**Computed ionisation energy, minimum direct gap and electron affinity of films with (001) faces that contain oxygen**

This table gives the ionisation energy, minimum direct gap and electron affinity of 14 films with (001) faces that contain oxygen. The values are results of calculations with LDA in VASP 6.6.1.

```
crystal        crystal structure                     film  ionisation energy (eV)  minimum direct gap (eV)  electron affinity (eV)
Mg2SO(001)                     –    8 Å, S at the surface                   4.665                    1.095                   4.261
AgTcO4(001)               I4_1/a                    5.5 Å                   7.029                    1.172                   5.986
Ga2O3(001)                  C2/m                    5.6 Å                   7.071                    1.544                   5.540
ZnSnO3(001)                 C2/m                   11.6 Å                   8.064                    1.755                   6.351
AlGaO3(001)                 C2/m                   22.0 Å                   7.110                    1.823                   5.441
Ta2O5(001)                  C2/m                   13.8 Å                   6.726                    2.230                   4.670
Si5Se2O8(001)                  –   9 Å, Se at the surface                   6.654                    2.246                   4.467
TiO2(001)                      –    9 Å, O at the surface                   6.665                    2.473                   4.230
BaSnPbO4(001)                  –  13 Å, Pb at the surface                   5.400                    2.779                   3.006
Si5S2O8(001)                   –    9 Å, S at the surface                   7.201                    2.806                   4.441
ZrHfO4(001)               P2_1/c                    8.0 Å                   6.660                    3.313                   3.347
MgSiO3(001)                 Pnma                    9.5 Å                   6.993                    3.629                   3.398
BaCO3(001)                  Pnma                    8.9 Å                   4.387                    3.637                   0.751
MgO(001)                       –    8 Å, O at the surface                   5.516                    3.724                   1.792
```

The electron affinity and the minimum direct gap tend to move in opposite directions. Where the electron affinity is larger, the minimum direct gap is mostly smaller. Compare AlGaO3(001) and Mg2SO(001). The electron affinity of AlGaO3(001) is larger, at 5.441 eV against 4.261 eV. Yet its minimum direct gap is larger: 1.823 eV against 1.095 eV. Among these crystals, the electron affinity of ZnSnO3(001) is largest, namely 6.351 eV. That of BaCO3(001) is smallest, namely 0.751 eV. A similar electron affinity does not imply a similar minimum direct gap. For Mg2SO(001) the values are 4.261 eV and 1.095 eV. For TiO2(001) they are 4.230 eV and 2.473 eV.